# Table of minimum direct gaps for crystals of three elements

The table lists 14 crystals of three elements together with their minimum direct gaps, as calculated with LAK in VASP 6.6.1. All geometries come from an earlier relaxation with r2SCAN. Unlike the other columns, the mean atomic mass comes straight from the formula rather than from the calculations.

| crystal | structure | mean atomic mass (u) | minimum direct gap (eV) |
|---|---|---|---|
| TiGeO4 | P321 | 31 | 4.51 |
| RbYS2 | R-3m | 60 | 3.56 |
| ZrTiO4 | I-4m2 | 34 | 3.07 |
| Ti3Bi4O12 | I4/mmm | 62 | 3.00 |
| Li4HN | I4_1/a | 7 | 2.94 |
| Ba3PdO4 | I4/mmm | 73 | 2.71 |
| SrTiO3 | I4/mcm | 37 | 2.51 |
| TlAgI2 | I4/mcm | 142 | 2.08 |
| ZnSn4S5 | I4/mmm | 70 | 0.94 |
| WSnO5 | Pmm2 | 55 | 0.92 |
| GaInAs2 | P3m1 | 84 | 0.44 |
| In6BSb7 | R3 | 111 | 0.42 |
| HgZnTe2 | R3m | 130 | 0.31 |
| SnPbTe2 | P4/mmm | 145 | 0.22 |

Where the mean atomic mass is higher, the minimum direct gap is usually smaller. The trend does not hold for Ba3PdO4 compared with WSnO5. With 73 u against 55 u, Ba3PdO4 has the higher mean atomic mass, but its minimum direct gap of 2.71 eV is larger than that of WSnO5, which is 0.92 eV. Averaged over the 4 crystals that contain titanium, the minimum direct gap is 3.27 eV. The other crystals average 1.45 eV.